### Mean nearest-neighbour distance, band gap and density of states near the Fermi level of crystals of space group I-42m

What follows is a table of mean nearest-neighbour distance, band gap and density of states near the Fermi level for 8 crystals of space group I-42m, computed with PBEsol in VASP 6.6.1. I should add that the mean atomic mass was not calculated in the runs. You get it from the formula alone.

| crystal | mean nearest-neighbour distance (Å) | band gap (eV) | mean atomic mass (u) | DOS within 0.2 eV of the Fermi level (states/eV per atom) |
|---|---|---|---|---|
| SrCaNb2O6 | 2.1228 | 0.0 | 41 | 0.29 |
| CoCu2GeS4 | 2.2281 | 0.0 | 48 | 0.50 |
| Cu3PTe4 | 2.5205 | 0.0 | 92 | 0.21 |
| CoCu2GeTe4 | 2.4921 | 0.0 | 96 | 0.66 |
| Ga4Sn3Pb | 2.8278 | 0.0 | 105 | 0.49 |
| Cu2HgPbTe4 | 2.6311 | 0.0 | 131 | 0.29 |
| Tl2NiPbTe4 | 2.7412 | 0.0 | 148 | 0.71 |
| GaIn3Bi4 | 3.0213 | 0.0 | 156 | 0.27 |

There is a tendency for a larger mean nearest-neighbour distance to go with a higher mean atomic mass. It is a tendency, not a strict rule. Compare Cu3PTe4 with CoCu2GeTe4: the mean nearest-neighbour distance is 2.5205 Å for Cu3PTe4 and 2.4921 Å for CoCu2GeTe4, so Cu3PTe4 has the larger mean nearest-neighbour distance. Even so, its mean atomic mass of 92 u is lower than the 96 u of CoCu2GeTe4. Of the crystals in the table, GaIn3Bi4 has the largest mean nearest-neighbour distance (3.0213 Å) and SrCaNb2O6 the smallest mean nearest-neighbour distance (2.1228 Å).